# Computed densities of states near the Fermi level for a set of crystals of three elements

In the table, 8 crystals of three elements are listed together with their densities of states near the Fermi level, obtained from RPBE calculations performed in VASP. All structures were relaxed beforehand with LDA, and these geometries were kept for the present calculations. Unlike the other columns, the mean atomic mass is obtained directly from the composition.

| crystal | mean atomic mass (u) | DOS within 0.2 eV of the Fermi level (states/eV per atom) |
|---|---|---|
| Ti2FeS4 (C2/m) | 40.0 | 0.52 |
| Al2CoCu (P4/mmm) | 44.1 | 0.47 |
| TaVS5 (Pm) | 56.0 | 0.45 |
| TaMo2N3 (P-6m2) | 69.1 | 0.45 |
| Cu3PdAs2 (P-4m2) | 74.5 | 0.34 |
| LaPd2As2 (I4/mmm) | 100.3 | 0.31 |
| HfTiN2 (P-6m2) | 63.6 | 0.26 |
| WSiGe (Cmmm) | 94.9 | 0.14 |

The densities of states near the Fermi level range from 0.14 states/eV per atom for WSiGe to 0.52 states/eV per atom for Ti2FeS4. An inverse relation between density of states near the Fermi level and mean atomic mass is observed: a higher density of states near the Fermi level mostly goes with a lower mean atomic mass. A counterexample is Cu3PdAs2, whose density of states near the Fermi level (0.34 states/eV per atom) is higher than that of HfTiN2 (0.26 states/eV per atom) but whose mean atomic mass (74.5 u) is higher than the value for HfTiN2 (63.6 u).